# The minimum direct gap and electron affinity of sheets that contain magnesium

Calculated with PBE+D3(BJ) in Quantum ESPRESSO 7.5, the minimum direct gap and electron affinity of 13 sheets that contain magnesium are set out below.

| crystal | form | minimum direct gap (eV) | electron affinity (eV) |
|---|---|---|---|
| Mg4H2O5 | single layer | 2.613 | 1.017 |
| MgSn2O3 | single layer | 2.439 | 2.479 |
| MgI2 | parallel, I over I | 3.950 | 2.772 |
| MgPb3I8 | 2 layers | 2.583 | 3.573 |
| MgH2O2 | single layer | 3.263 | 1.264 |
| MgIn2Se4 | 2 layers | 0.600 | 4.717 |
| MgAl2H8 | 3 layers | 4.823 | 3.245 |
| MgZnCl4 | 4 layers | 4.493 | 3.433 |
| MgCdCl4 | 2 layers | 4.201 | 3.743 |
| Mg2Br3Cl | 2 layers | 4.773 | 2.540 |
| Mg2SnBr6 | single layer | 3.263 | 3.412 |
| Mg2BrCl3 | 2 layers | 5.453 | 2.383 |
| Mg2ZnCl6 | 2 layers | 4.783 | 3.191 |

At 4.717 eV, the electron affinity of MgIn2Se4 is the largest in the table. The electron affinity of Mg4H2O5, at 1.017 eV, is the smallest. Within this set of crystals, the minimum direct gap cannot be read off from the electron affinity. Of the crystals listed, 3 contain oxygen. Their mean electron affinity is 1.587 eV, compared with 3.301 eV for the others.